## Calculated maximum zone-centre phonon frequency without LO shift and volume per atom for crystals of space group P3_221

Below are maximum zone-centre phonon frequency without LO shift and volume per atom of 8 crystals of space group P3_221. All values come from PBE+D3(BJ) calculations run in VASP.

| crystal | max. phonon at Γ, no LO shift (cm⁻¹) | volume per atom (Å³) |
|---|---|---|
| Te | 127.13 | 32.055 |
| HgTe | 164.18 | 30.366 |
| TeSe | 175.83 | 27.898 |
| HgSe | 207.55 | 25.922 |
| Se | 202.90 | 24.430 |
| S | 464.19 | 23.816 |
| HgS | 321.64 | 23.812 |
| HgO | 551.59 | 16.939 |

The maximum zone-centre phonon frequency without LO shift tends to fall as the volume per atom rises, with some exceptions. HgSe and Se run against this: HgSe has the larger volume per atom (25.922 Å³ against 24.430 Å³), yet its maximum zone-centre phonon frequency without LO shift is higher, 207.55 cm⁻¹ against 202.90 cm⁻¹. The volume per atom is largest for Te and smallest for HgO, at 32.055 Å³ and 16.939 Å³. Replacing one element by the next one down its group raises the volume per atom at every step: HgO 16.939 Å³, HgS 23.812 Å³, HgSe 25.922 Å³, HgTe 30.366 Å³.